The following table holds 10 crystals that contain bismuth together with their formation energy, mean nearest-neighbour distance and density, all calculated by me with MACE-MPA-0 in MACE.

\begin{tabular}{lrrrr}
\hline
crystal & structure & formation energy (eV/atom) & mean nearest-neighbour distance (Å) & density (g/cm³) \\
\hline
Mg2In2HgBi & Pm & -0.067 & 3.10 & 7.41 \\
AuPdSn4Bi4 & P222\_1 & -0.118 & 2.88 & 9.70 \\
RbBi2 & cubic Laves & -0.278 & 3.63 & 7.31 \\
Li12BiSb3 & Pm-3m & -0.610 & 2.84 & 3.80 \\
BaMg2Bi2 & P-3m1 & -0.614 & 3.08 & 5.79 \\
NaBiS2 & I4\_1/amd & -0.739 & 2.83 & 5.12 \\
BiPO5 & Cc & -1.616 & 1.61 & 5.20 \\
AlBi3O6 & R3 & -1.706 & 2.08 & 8.46 \\
Na2NbBiO6 & R-3 & -1.896 & 2.09 & 5.63 \\
Ba2ScBiO6 & R-3 & -2.558 & 2.27 & 6.78 \\
\hline
\end{tabular}

Crystals with a larger mean nearest-neighbour distance mostly have a higher formation energy as well. I note an exception in Ba2ScBiO6 and BiPO5: Ba2ScBiO6 has the larger mean nearest-neighbour distance (2.27 Å, against 1.61 Å for BiPO5), while its formation energy of −2.558 eV/atom is lower than the −1.616 eV/atom of BiPO5. Among these crystals, the mean nearest-neighbour distance of RbBi2 is largest, at 3.63 Å, while that of BiPO5 is smallest, at 1.61 Å.

Calculations of this kind do not show whether all of these crystals can be made, and some exist only on paper.